The band gap and electron affinity of films with (0001) faces

For 7 films with (0001) faces, the following table gives the band gap and electron affinity as calculated with PBE in GPAW 26.7.0.

| crystal | crystal structure | film | band gap (eV) | electron affinity (eV) |
|---|---|---|---|---|
| Ge(0001) | P6_3/mmc | 13.4 Å, H-capped | 0.000 | 4.259 |
| Li3Bi(0001) | P6_3/mmc | 4.3 Å | 0.930 | 2.064 |
| Si(0001) | P6_3/mmc | 9.5 Å, H-capped | 0.902 | 3.738 |
| Si5Se2O8(0001) | – | 9 Å, Se at the surface | 2.384 | 4.033 |
| Ge3N4(0001) | – | 8 Å, N at the surface | 0.693 | 5.222 |
| Sn(0001) | P6_3/mmc | 3.8 Å, H-capped | 0.492 | 4.493 |
| Cu6Ag2SeO3(0001) | – | 12 Å, Se at the surface | 0.915 | 4.055 |

The band gap is largest for Si5Se2O8(0001), at 2.384 eV, and smallest for Ge(0001), at 0.000 eV. On the whole, the electron affinity falls as the band gap rises, with some exceptions. An exception is Ge3N4(0001): its band gap of 0.693 eV is larger than that of Ge(0001) (0.000 eV), while its electron affinity of 5.222 eV is larger than that of Ge(0001) (4.259 eV). The band gap hardly separates Li3Bi(0001) (0.930 eV) from Cu6Ag2SeO3(0001) (0.915 eV), yet their electron affinity does: 2.064 eV against 4.055 eV.